**Summary of band gap and effective electron mass for crystals of three elements**

Listed are 11 crystals of three elements with their band gap and effective electron mass, as calculated by RPBE in PySCF. All calculations were performed on structures relaxed with PBEsol. Mean atomic masses are given for reference and were obtained from the formulae, not from the calculations.

| crystal | structure | band gap (eV) | electron mass (mₑ) | mean atomic mass (u) |
|---|---|---|---|---|
| ZrSn3C4 | P-43m | 1.788 | 0.392 | 62 |
| SrTiO3 | cubic perovskite | 1.864 | 0.559 | 37 |
| Cd2PbS3 | Cc | 1.967 | 0.758 | 88 |
| BaTiO3 | cubic perovskite | 1.765 | 0.573 | 47 |
| Al4AsP3 | R3m | 1.458 | 0.335 | 34 |
| BaPb2S3 | P-3m1 | 1.177 | 0.239 | 108 |
| LiAgCl2 | P4/mmm | 1.463 | 0.309 | 46 |
| CaPbTe2 | R-3m | 1.519 | 0.192 | 126 |
| BaCa2S3 | P-3m1 | 2.179 | 0.413 | 52 |
| BiSbTe3 | Pnma | 0.315 | 0.225 | 143 |
| Al3SbAs2 | P3m1 | 0.739 | 0.107 | 59 |

Values of the effective electron mass range from 0.107 mₑ for Al3SbAs2 to 0.758 mₑ for Cd2PbS3. On the whole, the band gap is larger where the effective electron mass is larger, although the tendency is not strict. One departure from this is found for BaTiO3 compared with BaCa2S3. The effective electron mass is larger for BaTiO3 (0.573 mₑ against 0.413 mₑ), but the band gap is smaller (1.765 eV against 2.179 eV). A further exception is found for Al4AsP3 and CaPbTe2: Al4AsP3 has the larger effective electron mass (0.335 mₑ against 0.192 mₑ), yet its band gap is smaller (1.458 eV against 1.519 eV). Band gaps from RPBE usually fall below the measured values.